Below are ionisation energy, surface energy, band gap and electron affinity of 15 films that contain sodium. All values were calculated with PBEsol in Quantum ESPRESSO.

```
crystal          crystal structure    film  ionisation energy (eV)  surface energy (J/m²)  band gap (eV)  electron affinity (eV)
NaBH4(001)                P4_2/nmc  14.5 Å                     6.8                  0.160          5.823                     0.9
NaH(001)                 rock salt   7.2 Å                     4.1                  0.233          3.173                     0.9
Na2SO4(010)                   Fddd   4.9 Å                     6.4                  0.288          4.557                     1.8
Na2Se(110)            antifluorite  19.4 Å                     4.6                  0.365          1.915                     2.7
Na2PdC2(11-20)               P-3m1   4.5 Å                     3.2                  0.420          1.232                     1.9
Na2ZnGeO4(110)              C222_1  10.9 Å                     5.5                  0.455          2.676                     2.8
NaBiS2(11-20)                 R-3m   8.0 Å                     4.8                  0.465          1.788                     3.0
NaS(10-10)                   P-62m  17.5 Å                     3.7                  0.482          0.214                     3.5
RbNaLi2O2(100)              Pmn2_1   6.9 Å                     3.0                  0.519          1.496                     1.5
NaLaCd4P4(100)                P2/m  21.0 Å                     4.3                  0.539          0.848                     3.5
NaLaS2(110)               I4_1/amd   4.1 Å                     4.9                  0.689          2.888                     2.1
NaLaO2(11-20)                 R-3m   7.3 Å                     3.7                  1.014          2.441                     1.3
NaGeNO(100)                 Pca2_1  11.2 Å                     5.6                  1.076          2.308                     3.3
Na3In2CoO6(010)               C2/m  14.1 Å                     3.6                  1.304          0.475                     3.2
NaAlO2(11-20)                 R-3m   4.3 Å                     4.7                  1.736          2.306                     2.4
```

On the whole, ionisation energy follows band gap: the larger the band gap, the higher the ionisation energy, with exceptions. NaH(001) and NaBiS2(11-20) go against this: NaH(001) has the larger band gap (3.173 eV against 1.788 eV) but the lower ionisation energy (4.1 eV against 4.8 eV). RbNaLi2O2(100) and NaS(10-10) give another counterexample. The band gap of RbNaLi2O2(100), 1.496 eV, is larger than the 0.214 eV of NaS(10-10), while the ionisation energy of RbNaLi2O2(100), 3.0 eV, is lower than the 3.7 eV of NaS(10-10).